Listed below are 12 point defects in crystals that contain tungsten with their change in volume per atom, distance to the site's neighbours and density of states near the Fermi level. All values were computed with r2SCAN+D3(BJ) using GPAW.

```
crystal    crystal structure                      defect  change in volume (%)  mean distance to neighbours (Å)  DOS within 0.4 eV of the Fermi level (states/eV per atom)
NbWSe4                 P-6m2                      25% Bi                  4.89                           3.0733                                                        0.2
Nb2W2SeS7               P3m1                    14.3% Sb                  2.81                           2.9987                                                        0.3
NbW3SeS7                P3m1                    14.3% Sb                  2.89                           2.8896                                                        0.3
W2Te3Se                   Pm                      25% Nb                  0.54                           2.8291                                                        0.3
TaWS4                  P-3m1                    12.5% As                  0.16                           2.7821                                                        0.3
HfWS4                  P-6m2                       25% P                 -1.83                           2.7118                                                        0.2
Ta2WMoS8                Pmm2                    12.5% Cl                 -0.36                           2.5091                                                        0.2
TaWSeS3                 P3m1                     16.7% P                  0.58                           2.4408                                                        0.3
ReWMo2S8                Pmm2                     12.5% P                 -2.91                           2.4145                                                        0.4
NbW2MoS8                  Cm                     12.5% P                 -0.66                           2.4067                                                        0.4
NbWS4                  P-6m2  Re-doped, cell of 24 atoms                 -1.62                           2.3925                                                        0.1
VWSe2S2                 P3m1                       25% P                  0.14                           2.3138                                                        0.3
```

The largest change in volume per atom in the table belongs to NbWSe4 with 25% Bi (4.89 %), the smallest to ReWMo2S8 with 12.5% P (-2.91 %). A larger distance to the site's neighbours generally goes with a larger change in volume per atom. An exception is HfWS4 with 25% P. With a larger distance to the site's neighbours than VWSe2S2 with 25% P (2.7118 Å and 2.3138 Å), it has the smaller change in volume per atom (-1.83 % and 0.14 %). Another case concerns TaWS4 with 12.5% As and TaWSeS3 with 16.7% P. The distance to the site's neighbours is larger for TaWS4 with 12.5% As (2.7821 Å versus 2.4408 Å), and yet the change in volume per atom of TaWS4 with 12.5% As (0.16 %) is smaller than that of TaWSeS3 with 16.7% P (0.58 %). For the 6 entries that contain selenium, the mean change in volume per atom comes to 1.98 %. For the rest it is -1.20 %. TaWSeS3 with 16.7% P and ReWMo2S8 with 12.5% P have nearly the same distance to the site's neighbours, 2.4408 Å and 2.4145 Å, but clearly different changes in volume per atom, 0.58 % and -2.91 %.